**Calculated density, volume per atom and Young's modulus of crystals of space group P4/mmm**

The values below are density, volume per atom and Young's modulus of 15 crystals of space group P4/mmm, computed with r2SCAN as implemented in the unnamed code.

```
crystal    density (g/cm³)  volume per atom (Å³)  Young's modulus (GPa)
Na2HgSI               4.43                 30.44                  24.92
Sr2Ti2O5              4.97                 13.02                 212.71
YScCu2                5.74                 18.87                 100.56
Ba2ZrTiO6             6.14                 13.78                 266.66
Sn2AsP                6.30                 22.61                  99.16
Nb3GeO8               6.37                 10.42                 197.43
V2AlFe3               7.05                 11.63                 301.77
BaCaHf2O6             7.43                 14.09                 244.28
CaHf2PbO6             8.39                 13.85                 233.52
Ti2CoW                9.60                 14.64                 188.58
Lu5Y2GaN8             9.64                 13.29                 327.49
HfZn2Ga               9.84                 16.00                 187.54
TiWC2                10.45                 10.16                 569.72
TaWC2                15.04                 10.73                 537.95
TaAlIr2              16.83                 14.61                 369.23
```

In this table, the volume per atom tends to fall as the Young's modulus rises. TaAlIr2 has a higher Young's modulus than Nb3GeO8 (369.23 GPa against 197.43 GPa), yet its volume per atom is larger: 14.61 Å³ against 10.42 Å³. The mean Young's modulus is 432.08 GPa among the 3 crystals that contain tungsten and 213.77 GPa among the others. Of all entries, TiWC2 has the highest Young's modulus, 569.72 GPa, and Na2HgSI the lowest, 24.92 GPa.